We calculated the surface energy and density of states near the Fermi level of 9 films that contain antimony with PBEsol, using Quantum ESPRESSO 7.5, and collected the results in the table below.

```
crystal            crystal structure    film  surface energy (J/m²)  DOS within 0.2 eV of the Fermi level (states/eV per atom)
AlGaSbP(11-20)                   R3m   6.1 Å                  0.691                                                      0.242
In2Ni3Sb2(001)                  C2/m   9.9 Å                  0.792                                                      0.452
KNi2Sb2P2(100)                  Immm   9.4 Å                  0.879                                                      0.479
CaSb2(010)                      Cmcm  10.7 Å                  0.672                                                      0.552
ReSb4(010)                       P-1   6.5 Å                  0.569                                                      0.555
CrPtSb2(10-10)                 P-3m1   3.6 Å                  0.828                                                      0.627
Ti2CoCuSb2(11-20)                R3m   8.4 Å                  1.190                                                      0.656
Zr2GaSb(010)                    Amm2   7.7 Å                  1.851                                                      0.934
InCo2Sb(100)                    C2/m  12.1 Å                  1.411                                                      0.940
```

Of the crystals listed, InCo2Sb(100) had the highest density of states near the Fermi level (0.940 states/eV per atom) and AlGaSbP(11-20) the lowest (0.242 states/eV per atom). A higher density of states near the Fermi level was, as a rule, accompanied by a higher surface energy. The tendency did not hold for ReSb4(010) compared with In2Ni3Sb2(001): with a higher density of states near the Fermi level (0.555 states/eV per atom against 0.452 states/eV per atom), ReSb4(010) had a lower surface energy, 0.569 J/m² against 0.792 J/m².